## Point defects in crystals that contain ruthenium compared by distance to the site's neighbours and maximum atomic spin moment

Below you will find 16 point defects in crystals that contain ruthenium, each with its distance to the site's neighbours and maximum atomic spin moment. These numbers were calculated, not measured: the method is PBE, and the program is VASP 6.6.1.

| crystal | crystal structure | defect | mean distance to neighbours (Å) | max. spin moment of an atom (μB) |
|---|---|---|---|---|
| Al6Co5Ru | P4/mmm | Mn-doped, cell of 24 atoms | 2.53 | 2.16 |
| AlNiCuRu | F-43m | Fe-doped, cell of 32 atoms | 2.55 | 2.77 |
| CoNiRu | P3m1 | 25% Au | 2.65 | 1.76 |
| IrRu3O8 | Cmmm | Cr-doped, cell of 24 atoms | 1.95 | 2.14 |
| Ti3CoRuMo | P4mm | 8.33% Ta, +0.5% biaxial strain in the (001) plane | 2.72 | 0.57 |
| Sr2RuSnO6 | I4/m | 8.33% N | 1.98 | 1.47 |
| Ba3ZrRu2O9 | P6_3/mmc | Pb-doped, cell of 30 atoms | 2.94 | 0.65 |
| BaSrRu2O6 | Imm2 | 8.33% N | 1.82 | 1.34 |
| NiRuSi4 | P4/mmm | Mn-doped, cell of 24 atoms | 2.38 | 1.17 |
| AlAgRhRu | F-43m | Mn-doped, cell of 32 atoms | 2.71 | 3.76 |
| GaRu3 | P6_3/mmc | Al-doped, cell of 24 atoms | 2.69 | 0.24 |
| Ti2RuRe | Heusler | V-doped, cell of 32 atoms | 2.72 | 1.74 |
| SrRuO3 | Imma | 8.33% Cl | 2.34 | 1.28 |
| CoRu2Sn | Heusler | Mn-doped, cell of 32 atoms | 2.66 | 3.20 |
| Sr2FeRuO6 | Fm-3m | Ga-doped, cell of 40 atoms | 1.99 | 3.55 |
| Al6Cu2Ru | P-3m1 | Fe-doped, cell of 36 atoms | 2.48 | 0.96 |

The maximum atomic spin moment does not follow the distance to the site's neighbours in any clear way for these crystals. Mn-doped AlAgRhRu and Al-doped GaRu3 have nearly the same distance to the site's neighbours (2.71 Å and 2.69 Å), but clearly different values of the maximum atomic spin moment: 3.76 μB and 0.24 μB. Of all the crystals in the table, Pb-doped Ba3ZrRu2O9 has the largest distance to the site's neighbours, 2.94 Å, and BaSrRu2O6 with 8.33% N has the smallest, 1.82 Å. The crystals that contain strontium, 4 in all, have a mean distance to the site's neighbours of 2.03 Å, while the other crystals have a mean of 2.58 Å.